The density, elastic constant C11 and elastic constant C44 of crystals that contain tellurium

Here we collect 7 crystals that contain tellurium and list their density, elastic constant C11 and elastic constant C44. All values were calculated with Stillinger-Weber, using LAMMPS 22 Jul 2025.

| crystal | density (g/cm³) | C11 (GPa) | C44 (GPa) |
|---|---|---|---|
| Cd6TeSeS4 (R3) | 5.23 | 104.52 | 32.1 |
| Cd5Te2S3 (I-4m2) | 5.38 | 84.43 | 33.4 |
| Zn4CdTe2Se3 (R3m) | 5.57 | 118.98 | 22.1 |
| Zn3CdTe4 (P3m1) | 5.73 | 83.60 | 17.2 |
| Cd4Hg4TeSe4S3 (R3m) | 6.76 | 91.05 | 23.4 |
| CdHg3TeS3 (P3m1) | 7.25 | 86.75 | 20.7 |
| Hg4Te3Se (P-43m) | 8.14 | 59.55 | 18.5 |

If we sort the table by elastic constant C44, Cd5Te2S3 comes out on top with 33.4 GPa and Zn3CdTe4 at the bottom with 17.2 GPa. Here density and elastic constant C44 tend to go in opposite directions: where the density is higher, the elastic constant C44 is mostly lower. The tendency does not hold everywhere. Take CdHg3TeS3 and Zn3CdTe4: CdHg3TeS3 has the higher density, 7.25 g/cm³ against 5.73 g/cm³, but its elastic constant C44 of 20.7 GPa is higher than the 17.2 GPa of Zn3CdTe4. Among the crystals that contain sulfur, of which there are 4, the elastic constant C44 averages 27.4 GPa. The rest of the table averages 19.3 GPa.

These results do not tell us whether each crystal can be made. Some of them exist only as calculations.